**Calculated mean nearest-neighbour distance and work function for films with (10-10) faces**

For 6 films with (10-10) faces I computed the mean nearest-neighbour distance and work function with r2SCAN in the unnamed plane-wave code, and the results are collected in the table below.

```
crystal          crystal structure                    film  mean nearest-neighbour distance (Å)  work function (eV)
Ti2O(10-10)              CdI2 type                  12.9 Å                               2.0903               3.793
ZrS(10-10)               NiAs type                   5.8 Å                               2.6016               3.388
Ni2Cu7(10-10)                P-31m                   7.5 Å                               2.4200               4.297
CaAlGa(10-10)                    –  8 Å, Al at the surface                               2.8252               4.535
Ir3W(10-10)               P6_3/mmc                   4.8 Å                               2.6291               5.014
Zr6GeBi2(10-10)              P-62m                  13.2 Å                               2.8484               3.725
```

Sorting by mean nearest-neighbour distance tells little about the work function here, as the two do not appear to be related. ZrS(10-10) and Ir3W(10-10) have nearly the same mean nearest-neighbour distance (2.6016 Å and 2.6291 Å), yet their work function differs clearly, at 3.388 eV and 5.014 eV. Looking at the work function, the extremes are Ir3W(10-10) at 5.014 eV and ZrS(10-10) at 3.388 eV.